For 9 crystals of space group R-3, we report the band gaps as obtained from calculations with r2SCAN, run in VASP. Structural relaxation was done in a separate, earlier step with PBEsol, and the values here were computed on the resulting structures. The mean atomic mass is included for reference and comes from the formula, not from the calculations.

```
crystal	mean atomic mass (u)	band gap (eV)
Li8HfO6	22.00	6.114
Li8ZrO6	16.18	5.583
Ba2Zr2Hf3O12	62.35	4.936
Li8TiO6	13.29	3.836
In6MoO12	51.41	2.723
CrIn6O12	49.10	1.079
MnSnO3	44.33	0.480
LiMo6Se8	80.96	0.000
Mn3RuSe8	74.80	0.000
```

The band gap increases throughout the series Li8TiO6 3.836 eV, Li8ZrO6 5.583 eV, Li8HfO6 6.114 eV, in which only one element changes, going down its group. As a rule, though not without exceptions, the crystals whose band gap is larger are those whose mean atomic mass is lower. One departure from this trend is Ba2Zr2Hf3O12: its band gap of 4.936 eV is larger than that of MnSnO3 (0.480 eV), yet its mean atomic mass, 62.35 u, is higher than the 44.33 u of MnSnO3.